This table holds the density, maximum zone-centre phonon frequency without LO shift and minimum optical phonon frequency of 15 crystals that contain oxygen, calculated with MACE-MPA-0 in MACE.

```
crystal             density (g/cm³)  max. phonon at Γ, no LO shift (cm⁻¹)  min. optical phonon at Γ (cm⁻¹)
La2MgZrO6 (P2_1/c)             5.96                                641.15                               79
CaZr2SnO6 (P4/mmm)             4.99                                770.62                             -175
SrPb3O4 (I4mm)                 7.14                                439.98                               46
BaTi3Pb2O9 (Cmmm)              7.29                                721.76                             -192
La2Tl2Sb2O (Imm2)              7.74                                369.87                               19
LaScO3 (P-3m1)                 5.52                                608.41                               59
ZnSiH2O4 (Pm)                  4.24                               2713.05                              143
Y2Sc2O (P4/mmm)                4.30                                309.77                               98
LiCu3O2 (Pn-3m)                5.80                                344.11                             -157
KScCo2O6 (P4/mmm)              4.64                                614.03                             -223
LiBiO3 (C2/c)                  6.24                                573.96                              -45
YGaIn2O6 (P-6m2)               5.89                                646.66                               64
ZnTe2O5 (Pbcn)                 5.42                                751.37                               33
HfRuPb2O6 (C2/m)               9.73                                715.03                               37
LuYSc2O6 (P4/mmm)              5.83                                826.99                             -226
```

Of all entries, ZnSiH2O4 comes out with the highest minimum optical phonon frequency (143 cm⁻¹). The lowest minimum optical phonon frequency is that of LuYSc2O6, at -226 cm⁻¹. I see no clear relation between minimum optical phonon frequency and density in this table.

Where the table shows a phonon frequency below zero, the frequency is in fact imaginary, so the structure would not stay in this form. These are calculated results only. They do not show whether all the crystals can be made, and some have never existed except on paper.